Here are 9 point defects in crystals that contain phosphorus, with their change in volume per atom and maximum gap near the Fermi level as calculated with PBEsol using the unnamed code.

| crystal | crystal structure | defect | change in volume (%) | max. gap near the Fermi level (eV) |
|---|---|---|---|---|
| Zn3P2 | P4_2/nmc | Cd-doped, cell of 40 atoms | 1.28 | 0.2 |
| GaIn2AsP2 | Cc | 8.33% Sn | 0.85 | 0.4 |
| Li3P | P6_3/mmc | Sn-doped, +2% biaxial strain in the (0001) plane, cell of 72 atoms | 0.88 | 0.4 |
| ZnGeP2 | I-42d | Se-doped, cell of 32 atoms | 1.38 | 0.6 |
| BP | wurtzite | 2.78% Sn | 2.48 | 0.8 |
| AlGaIn2P4 | Pm | 6.25% Si | 0.58 | 1.0 |
| CdP2 | Pna2_1 | 25% Au | -3.57 | 1.0 |
| AlIn3P4 | P-42m | 6.25% Se, −2.4% biaxial strain in the (001) plane | 1.13 | 1.1 |
| CuPN2 | I-42d | As-doped, cell of 40 atoms | 1.51 | 1.7 |

As for change in volume per atom and maximum gap near the Fermi level, the table gives no sign that one tracks the other. Looking at change in volume per atom alone, BP with 2.78% Sn leads with 2.48 %, and CdP2 with 25% Au trails with -3.57 %.